**Crystals of four elements: minimum direct gap and effective electron mass**

Using GPAW with LDA, the minimum direct gap and effective electron mass were calculated for 12 crystals of four elements, and the results are collected below. All calculations start from geometries previously relaxed with rev-vdW-DF2. The mean atomic mass column follows from the formulas and is not an outcome of the calculations.

| crystal | minimum direct gap (eV) | mean atomic mass (u) | electron mass (mₑ) |
|---|---|---|---|
| WSiP2O8 (Pm) | 1.14 | 33 | 2.11 |
| MoSiBr4N2 (Amm2) | 1.65 | 59 | 1.07 |
| W2Mo2Te7Se (P3m1) | 0.78 | 128 | 0.55 |
| HfSn2SeS5 (P3m1) | 1.04 | 73 | 0.46 |
| Pb4TeSe2S (Pm) | 0.36 | 143 | 0.34 |
| Ge7SnTe3Se5 (Pm) | 0.57 | 88 | 0.26 |
| Sn4TeSeS2 (Pm) | 0.73 | 93 | 0.25 |
| Sn2SbS2I3 (Cmc2_1) | 0.51 | 100 | 0.24 |
| Ge2SbS2I3 (Cmcm) | 0.60 | 89 | 0.21 |
| Sn2Pb2Se3S (Pm) | 0.76 | 115 | 0.18 |
| GeBiSbTe4 (P2_1/m) | 0.37 | 131 | 0.12 |
| GeSnBi4Te8 (C2/m) | 0.40 | 146 | 0.12 |

A higher mean atomic mass is, for the most part, accompanied by a smaller minimum direct gap. The tendency does not hold for W2Mo2Te7Se compared with Ge7SnTe3Se5. Although the mean atomic mass of W2Mo2Te7Se is higher, 128 u as opposed to 88 u, its minimum direct gap of 0.78 eV is larger than the 0.57 eV of Ge7SnTe3Se5. Separating the table into the 6 crystals that contain tellurium and the rest gives mean values of minimum direct gap of 0.54 eV and 0.95 eV, respectively.